Calculated minimum direct gap, reflectance at 589 nm and extinction coefficient at 589 nm of crystals that contain sulfur

This exercise uses calculated data for 7 crystals that contain sulfur. The table gives minimum direct gap, reflectance at 589 nm and extinction coefficient at 589 nm, obtained with r2SCAN+D3(BJ) in VASP.

\begin{tabular}{lrrr}
\hline
crystal & minimum direct gap (eV) & reflectance at 589 nm (\%) & extinction coefficient at 589 nm \\
\hline
SnS2 (P6\_3/mmc) & 0.6 & 32 & 0.7 \\
ZrS2 (P6\_3/mmc) & 1.1 & 29 & 0.9 \\
HfS2 (P6\_3/mmc) & 1.2 & 32 & 1.0 \\
Zr2PtS6 (P-31m) & 1.6 & 39 & 1.5 \\
ZrS2 (CdI2 type) & 1.8 & 38 & 0.8 \\
SnS2 (P6\_3mc) & 1.9 & 26 & 0.0 \\
SiS2 (CdI2 type) & 2.3 & 23 & 0.0 \\
\hline
\end{tabular}

We now average the extinction coefficient at 589 nm over two groups. For the 3 crystals that contain zirconium, the mean is 1.1. For all others it is 0.4. Compare any two crystals in the table. In most cases, the one with the higher extinction coefficient at 589 nm also has the higher reflectance at 589 nm. ZrS2 (P6_3/mmc) and SnS2 (P6_3/mmc) run against this tendency. Although ZrS2 (P6_3/mmc) has the higher extinction coefficient at 589 nm (0.9, compared with 0.7 for SnS2 (P6_3/mmc)), its reflectance at 589 nm of 29 % is lower than the 32 % of SnS2 (P6_3/mmc).